For 7 crystals of three elements, the Young's modulus, Poisson's ratio, band gap and transverse speed of sound were calculated with PBE in GPAW. The values are collected in the following table.

| crystal | Young's modulus (GPa) | Poisson's ratio | band gap (eV) | transverse speed of sound (km/s) |
|---|---|---|---|---|
| LaYO3 (P3m1) | 83 | 0.384 | 4.04 | 2.239 |
| TiTl2F6 (P-3m1) | 17 | 0.380 | 3.98 | 1.020 |
| NbTlC2 (P6_3mc) | 91 | 0.350 | 0.28 | 2.048 |
| ZrHfSi2 (P4/mmm) | 122 | 0.327 | 0.00 | 2.572 |
| K3SI (R3) | 13 | 0.283 | 1.78 | 1.570 |
| Sc3AlGe (Pm-3m) | 95 | 0.240 | 0.00 | 3.515 |
| Ta3MoC4 (Pm-3m) | 530 | 0.229 | 0.00 | 4.088 |

In general, a larger band gap goes with a higher Poisson's ratio, although the trend is not strict. The comparison of K3SI with NbTlC2 departs from the trend: the band gap is 1.78 eV for K3SI and 0.28 eV for NbTlC2, but the Poisson's ratio is 0.283 and 0.350, so K3SI has the lower value.